Poisson's ratio, elastic constant C44 and transverse speed of sound in a set of crystals of space group P3m1

In the following table I have gathered the Poisson's ratio, elastic constant C44 and transverse speed of sound of 14 crystals of space group P3m1, which were obtained from PBEsol calculations carried out in the unnamed code.

```
crystal    Poisson's ratio  C44 (GPa)  transverse speed of sound (km/s)
AlB5N6               0.188     185.33                               8.7
TiAl2W3C2            0.247     151.73                               3.3
ZrHfNb2N4            0.264     143.96                               4.2
TiMoN                0.270     105.42                               4.3
AlGaInAs3            0.270      30.86                               2.7
MgGeN2               0.280      53.93                               4.1
Ge3Pb2C              0.305      20.58                               1.8
TaRuCN               0.312      83.19                               3.1
GaIn3N4              0.318      51.30                               3.0
In3NiAg              0.322      38.06                               2.0
VMoSi2C4             0.333      60.06                               4.2
YGaInN3              0.334      77.20                               3.1
BeCdHgSe3            0.354      15.94                               1.7
ZrWSi                0.393      78.27                               2.0
```

There is a tendency in the table for a higher elastic constant C44 to go together with a higher transverse speed of sound, even if not every crystal fits it. Not all crystals fit this pattern, as the case of TaRuCN and VMoSi2C4 shows: the elastic constant C44 of TaRuCN is higher (83.19 GPa against 60.06 GPa), while its transverse speed of sound is lower (3.1 km/s against 4.2 km/s). The crystals ZrWSi and MgGeN2 break the pattern as well, since ZrWSi combines the higher elastic constant C44 of the two (78.27 GPa vs. 53.93 GPa) with a lower transverse speed of sound (2.0 km/s vs. 4.1 km/s). Among the 3 crystals that contain aluminium, the transverse speed of sound averages 4.9 km/s, whereas the other crystals average 3.0 km/s. Of all the crystals in the table, AlB5N6 has the highest transverse speed of sound at 8.7 km/s, while BeCdHgSe3 has the lowest transverse speed of sound at 1.7 km/s.